For 18 crystals that contain silicon, the table gives the Fermi velocity and density of states near the Fermi level as obtained from r2SCAN calculations carried out with Quantum ESPRESSO. These calculations start from structures relaxed with PBEsol, not with the method used for the properties themselves. The mean atomic mass is simply obtained from the formula, whereas the other values come from the calculations.

| crystal | structure | mean Fermi velocity (×10⁵ m/s) | DOS within 0.2 eV of the Fermi level (states/eV per atom) | mean atomic mass (u) |
|---|---|---|---|---|
| MnFe2Si | Heusler | 2.966 | 0.95 | 48.68 |
| NiIrSi | half-Heusler | 3.794 | 0.76 | 93.00 |
| TiSi2 | fluorite | 5.491 | 0.65 | 34.68 |
| BaSi2 | P6/mmm | 5.795 | 0.58 | 64.50 |
| Mn3Si | Fm-3m | 2.631 | 0.57 | 48.22 |
| MnRu2Si | Heusler | 3.803 | 0.52 | 71.29 |
| HfMoSi | P3m1 | 4.112 | 0.49 | 100.84 |
| CoSi | NiAs type | 5.661 | 0.47 | 43.51 |
| NiSi | zinc blende | 9.125 | 0.45 | 43.39 |
| TiSi2 | Immm | 6.713 | 0.41 | 34.68 |
| ZrSi | Cmmm | 5.165 | 0.41 | 59.65 |
| NiSi | NiAs type | 7.575 | 0.40 | 43.39 |
| HfSiC2 | Pmm2 | 6.227 | 0.34 | 57.65 |
| TaSiC2 | Pmm2 | 4.030 | 0.32 | 58.26 |
| CoSi2 | fluorite | 7.948 | 0.32 | 38.37 |
| PtSi | CsCl type | 10.504 | 0.30 | 111.58 |
| VSiC2 | P3m1 | 2.127 | 0.27 | 25.76 |
| ZnSiP2 | P3m1 | 3.445 | 0.17 | 38.85 |

The highest Fermi velocity in the table belongs to PtSi (10.504 ×10⁵ m/s), the lowest to VSiC2 (2.127 ×10⁵ m/s). The Fermi velocity does not follow the density of states near the Fermi level in any recognisable way here. Taking the 3 crystals that contain manganese as one group and the rest as another, the mean Fermi velocity comes to 3.133 ×10⁵ m/s and 5.847 ×10⁵ m/s.